## Films with (10-10) faces that contain sulfur: calculated ionisation energy, band gap and electron affinity

The table below lists the calculated ionisation energy, band gap and electron affinity of 15 films with (10-10) faces that contain sulfur. All values were obtained with HSE06@PBE in GPAW. Before these calculations, the structures had been relaxed with PBEsol.

```json
[
  {"crystal": "PbSnS2(10-10)", "crystal structure": "R-3m", "film": "5.9 Å", "ionisation energy (eV)": 4.8, "band gap (eV)": 0.980, "electron affinity (eV)": 3.813},
  {"crystal": "Al5InSeC3S2(10-10)", "crystal structure": "–", "film": "10 Å, In at the surface", "ionisation energy (eV)": 5.0, "band gap (eV)": 1.720, "electron affinity (eV)": 3.314},
  {"crystal": "Al6SeC3S2(10-10)", "crystal structure": "–", "film": "10 Å, Al at the surface", "ionisation energy (eV)": 5.3, "band gap (eV)": 2.422, "electron affinity (eV)": 2.884},
  {"crystal": "Pb6SeS5(10-10)", "crystal structure": "P-3m1", "film": "7.3 Å", "ionisation energy (eV)": 5.5, "band gap (eV)": 1.497, "electron affinity (eV)": 3.989},
  {"crystal": "ZnS(10-10)", "crystal structure": "P6_3mc", "film": "10.9 Å", "ionisation energy (eV)": 5.9, "band gap (eV)": 2.143, "electron affinity (eV)": 3.733},
  {"crystal": "Zn3Te2S(10-10)", "crystal structure": "–", "film": "11 Å, S at the surface", "ionisation energy (eV)": 5.9, "band gap (eV)": 2.278, "electron affinity (eV)": 3.648},
  {"crystal": "Cd3Te2S(10-10)", "crystal structure": "–", "film": "12 Å, S at the surface", "ionisation energy (eV)": 5.9, "band gap (eV)": 1.778, "electron affinity (eV)": 4.168},
  {"crystal": "CdHgS2(10-10)", "crystal structure": "P6_3mc", "film": "3.6 Å", "ionisation energy (eV)": 6.1, "band gap (eV)": 2.164, "electron affinity (eV)": 3.958},
  {"crystal": "Zn2TeS(10-10)", "crystal structure": "–", "film": "7 Å, S at the surface", "ionisation energy (eV)": 6.4, "band gap (eV)": 2.750, "electron affinity (eV)": 3.653},
  {"crystal": "Cd3Se2S(10-10)", "crystal structure": "–", "film": "11 Å, S at the surface", "ionisation energy (eV)": 6.4, "band gap (eV)": 2.064, "electron affinity (eV)": 4.353},
  {"crystal": "Zn4Se3S(10-10)", "crystal structure": "–", "film": "14 Å, S at the surface", "ionisation energy (eV)": 6.5, "band gap (eV)": 2.769, "electron affinity (eV)": 3.686},
  {"crystal": "CdS(10-10)", "crystal structure": "wurtzite", "film": "14.3 Å", "ionisation energy (eV)": 6.6, "band gap (eV)": 2.288, "electron affinity (eV)": 4.285},
  {"crystal": "LiGaS2(10-10)", "crystal structure": "P-3m1", "film": "12.2 Å", "ionisation energy (eV)": 6.9, "band gap (eV)": 2.331, "electron affinity (eV)": 4.520},
  {"crystal": "GaInS3(10-10)", "crystal structure": "R32", "film": "5.5 Å", "ionisation energy (eV)": 7.1, "band gap (eV)": 3.028, "electron affinity (eV)": 4.093},
  {"crystal": "Si5S2O8(10-10)", "crystal structure": "–", "film": "7 Å, S at the surface", "ionisation energy (eV)": 7.4, "band gap (eV)": 2.635, "electron affinity (eV)": 4.773}
]
```

The values of the ionisation energy span from 4.8 eV, found for PbSnS2(10-10), to 7.4 eV, found for Si5S2O8(10-10). The band gap and the ionisation energy largely move together, so a larger band gap mostly comes with a higher ionisation energy. An exception is Al6SeC3S2(10-10): its band gap is larger than that of Cd3Se2S(10-10) (2.422 eV against 2.064 eV), yet its ionisation energy is lower (5.3 eV against 6.4 eV). Zn2TeS(10-10) and LiGaS2(10-10) likewise do not follow the pattern: with a band gap of 2.750 eV, Zn2TeS(10-10) lies above LiGaS2(10-10) at 2.331 eV, but the ionisation energy of Zn2TeS(10-10), 6.4 eV, is lower than the 6.9 eV found for LiGaS2(10-10).